### The formation energy, band gap and lattice parameter c of crystals of space group R-3 that contain oxygen from calculation

The table lists the formation energy, band gap and lattice parameter c of 9 crystals of space group R-3 that contain oxygen, calculated with vdW-DF-C09 in SIESTA.

| crystal | formation energy (eV/atom) | band gap (eV) | c (Å) |
|---|---|---|---|
| MnFeBi2O6 | −1.52 | 0.0 | 12.94 |
| TiFeBi2O6 | −1.89 | 0.0 | 13.00 |
| Y2ScAlO6 | −3.73 | 4.4 | 13.01 |
| La2ScAlO6 | −3.76 | 4.3 | 13.39 |
| Li2TaNbO6 | −2.88 | 2.7 | 13.68 |
| Li2NbSbO6 | −2.26 | 2.4 | 13.77 |
| ScFeBi2O6 | −1.94 | 0.5 | 13.86 |
| Ba2TaBiO6 | −2.95 | 2.5 | 14.59 |
| BaBiO3 | −2.14 | 0.0 | 14.86 |

The calculations placed BaBiO3 at the top of the range in lattice parameter c, with 14.86 Å, and MnFeBi2O6 at the bottom, with 12.94 Å. The lattice parameter c and the formation energy did not follow each other in any evident way. Averaged over the 3 crystals that contain iron, the lattice parameter c was 13.27 Å. The remaining crystals averaged 13.88 Å. Despite a similar lattice parameter c, 12.94 Å for MnFeBi2O6 and 13.01 Å for Y2ScAlO6, their formation energy differed markedly, at −1.52 eV/atom and −3.73 eV/atom.

Calculations of this kind did not establish whether all of these crystals can be made, and some exist only on paper.